All values of density and minimum direct gap in this table come from RPBE calculations performed with SIESTA 5.4.2 on 12 crystals that contain oxygen.

| crystal | structure | density (g/cm³) | minimum direct gap (eV) |
|---|---|---|---|
| YAlO3 | R-3c | 5.135 | 5.0 |
| TaIrO4 | P2_1/c | 10.259 | 0.4 |
| MgO | Pm-3n | 2.135 | 2.9 |
| ZrHfO4 | Pban | 7.859 | 4.3 |
| Ba2LaNbO6 | C2/m | 5.896 | 3.1 |
| KHf2BiO6 | Pmm2 | 7.855 | 3.0 |
| ZrSnO3 | cubic perovskite | 5.780 | 1.8 |
| ZrTiPb2O6 | P4mm | 7.180 | 2.8 |
| KScO2 | R-3m | 3.313 | 4.2 |
| ZrGeO3 | cubic perovskite | 4.891 | 1.8 |
| ZrHfO4 | P2_1/c | 7.019 | 3.6 |
| VAlCd4O8 | P2/m | 6.282 | 0.5 |

Comparing the density with the minimum direct gap across the table reveals no systematic trend. Averaged over the 3 entries that contain hafnium, the density is 7.578 g/cm³, whereas the remaining crystals average 5.652 g/cm³. Of all entries, MgO has the lowest density at 2.135 g/cm³, whereas TaIrO4 reaches 10.259 g/cm³, the highest density listed.